Crystals of space group Imm2 compared by shear modulus, formation energy, bulk modulus and transverse speed of sound

What this table holds is the shear modulus, formation energy, bulk modulus and transverse speed of sound of 19 crystals of space group Imm2. None of it is measured: every value comes from PET-OMat-S calculations run in UPET.

```
crystal,shear modulus (GPa),formation energy (eV/atom),bulk modulus (GPa),transverse speed of sound (km/s)
Mg7SeS6,19,-1.3931,53.4,2.910
Sc2Al2GaN5,71,-1.2879,158.0,4.311
MgZnCd2Se4,18,-0.7867,46.3,1.947
Al3P2N,57,-0.7413,100.7,4.682
TiTa3NbC5,175,-0.6972,299.5,3.967
Cd4HgTe5,13,-0.3990,33.7,1.480
ZnCdHgTe3,16,-0.3532,36.1,1.591
Li3CoNi5Ge3,36,-0.3453,133.8,2.229
Hg5Te4Se,14,-0.1638,32.4,1.365
Hg5TeSe3S,14,-0.1636,40.0,1.378
TaNbMo2,72,-0.1295,217.8,2.501
Au2GeSe3,14,-0.0687,54.0,1.368
Au2GeTe3,12,-0.0673,46.7,1.272
MnFeNi2,93,-0.0113,59.2,3.289
In2AuSb3,4,-0.0009,40.2,0.797
Si2Ge3Sn,41,0.0510,60.4,3.020
CoNiRu,120,0.1235,203.8,3.389
Si2GeSnC2,62,0.2306,92.4,3.569
GePb5C4,42,1.2568,67.3,2.156
```

Sorting by formation energy leaves the transverse speeds of sound scattered, so for this set there is no clear link between them. Averaged over the 6 crystals that contain germanium, the formation energy is 0.1762 eV/atom. For the remaining ones it is −0.4618 eV/atom. GePb5C4 comes out with the highest formation energy in the table, 1.2568 eV/atom, while Mg7SeS6 has the lowest, −1.3931 eV/atom.